The following 8 crystals of space group R-3 that contain oxygen are listed with their formation energy and maximum atomic spin moment, as calculated in VASP with r2SCAN.

| crystal | formation energy (eV/atom) | max. spin moment of an atom (μB) |
|---|---|---|
| La2MnGaO6 | -3.003 | 3.7 |
| CaSc2FeO6 | -2.891 | 1.9 |
| SrSc2FeO6 | -2.828 | 1.9 |
| BaSc2FeO6 | -2.775 | 1.9 |
| NaSc2FeO6 | -2.558 | 2.6 |
| MnSiO3 | -2.543 | 4.5 |
| AlIn2RuO6 | -1.896 | 0.8 |
| Mn3TeO6 | -1.746 | 4.5 |

For these crystals, formation energy and maximum atomic spin moment are not related in any evident way. The formation energy of Mn3TeO6, -1.746 eV/atom, is the highest in the table. That of La2MnGaO6, -3.003 eV/atom, is the lowest. With only one element changing down its group, the formation energy grows at each step (CaSc2FeO6 -2.891 eV/atom, SrSc2FeO6 -2.828 eV/atom, BaSc2FeO6 -2.775 eV/atom). Although NaSc2FeO6 and MnSiO3 are nearly equal in formation energy, at -2.558 eV/atom and -2.543 eV/atom, their maximum atomic spin moment differs clearly, at 2.6 μB and 4.5 μB.